**Volume per atom and density of crystals with the zinc-blende structure**

I used VASP 6.6.1 with PBE to calculate the volume per atom and density of 9 crystals with the zinc-blende structure, and the table lists the results. The mean atomic mass follows directly from the formula and does not depend on the calculations.

```
crystal  mean atomic mass (u)  volume per atom (Å³)  density (g/cm³)
PtTe                   161.34                 27.36             9.79
AgSb                   114.81                 30.72             6.21
SbC                     66.89                 18.39             6.04
AsO                     45.46                 16.50             4.58
SiSb                    74.92                 29.50             4.22
AsF                     46.96                 19.69             3.96
TiB                     29.34                 15.17             3.21
GeS                     52.34                 28.20             3.08
ZnCl                    50.41                 29.32             2.85
```

A larger volume per atom usually goes together with a higher mean atomic mass in this table. SiSb does not fit this tendency: its volume per atom is larger than that of PtTe (29.50 Å³ against 27.36 Å³), yet its mean atomic mass is lower (74.92 u against 161.34 u). Another case I found runs against the trend as well. For ZnCl the volume per atom is 29.32 Å³ and for SbC it is 18.39 Å³, so ZnCl has the larger volume per atom. Even so, the mean atomic mass of ZnCl, 50.41 u, is lower than that of SbC, 66.89 u. The volume per atom ranges from 15.17 Å³ for TiB to 30.72 Å³ for AgSb.